The table below lists the elastic constant C12 and lattice parameter a of 9 crystals with the antifluorite structure, all calculated with PBE in VASP.

```
crystal  C12 (GPa)  a (Å)
Mg2Pb         22.9  6.915
Na2S          15.4  6.559
Hg2Pt         73.4  6.531
Cu2Te         70.7  6.176
Hf2Co         72.3  6.170
Ti2Ni        101.1  5.846
Cu2Ru        121.5  5.747
Ir2P         125.6  5.590
V2Ni         143.5  5.586
```

- The elastic constant C12 ranges from 15.4 GPa for Na2S up to 143.5 GPa for V2Ni.
- On the whole, the lattice parameter a and the elastic constant C12 move in opposite directions: a larger lattice parameter a tends to come with a lower elastic constant C12.
- Mg2Pb and Na2S go the other way. Although the lattice parameter a of Mg2Pb (6.915 Å) is larger than that of Na2S (6.559 Å), the elastic constant C12 of Mg2Pb (22.9 GPa) is higher than that of Na2S (15.4 GPa).
- The lattice parameter a hardly differs between Na2S (6.559 Å) and Hg2Pt (6.531 Å). The elastic constant C12 does, though: 15.4 GPa for Na2S, 73.4 GPa for Hg2Pt.